Longitudinal speed of sound and elastic constant C33 of crystals of space group I-4m2

For 14 crystals of space group I-4m2, the table gives longitudinal speed of sound and elastic constant C33. The values come from PET-MAD-S 1.6 calculations run in UPET.

| crystal | longitudinal speed of sound (km/s) | C33 (GPa) |
|---|---|---|
| In2CuBiSe2 | 3.41 | 59.87 |
| In2CuSbS2 | 4.02 | 65.21 |
| Mg3Te2Se | 4.03 | 51.30 |
| In2CuAsS2 | 4.41 | 81.55 |
| ZnCd2S3 | 4.46 | 85.15 |
| Zn5TeSe2S2 | 4.56 | 85.25 |
| In2CuPS2 | 4.68 | 83.54 |
| Ga2InP3 | 5.47 | 115.31 |
| AlGa2As2N | 5.69 | 141.38 |
| Al2GaAs2P | 5.74 | 106.65 |
| ZrHf2TiN4 | 6.33 | 511.79 |
| AlGa2P3 | 6.37 | 122.77 |
| TiMoN | 7.28 | 255.83 |
| TiSi4C5 | 10.40 | 341.40 |

On the whole, elastic constant C33 follows longitudinal speed of sound: where the longitudinal speed of sound is higher, the elastic constant C33 tends to be higher. The trend does not hold for TiMoN and ZrHf2TiN4. Although the longitudinal speed of sound of TiMoN is higher (7.28 km/s versus 6.33 km/s), its elastic constant C33 is lower (255.83 GPa versus 511.79 GPa). The elastic constant C33 decreases step by step along In2CuPS2 83.54 GPa, In2CuAsS2 81.55 GPa, In2CuSbS2 65.21 GPa, in which a single element moves down its group. ZrHf2TiN4 and AlGa2P3 have nearly the same longitudinal speed of sound, 6.33 km/s and 6.37 km/s, but clearly different elastic constants C33, 511.79 GPa and 122.77 GPa.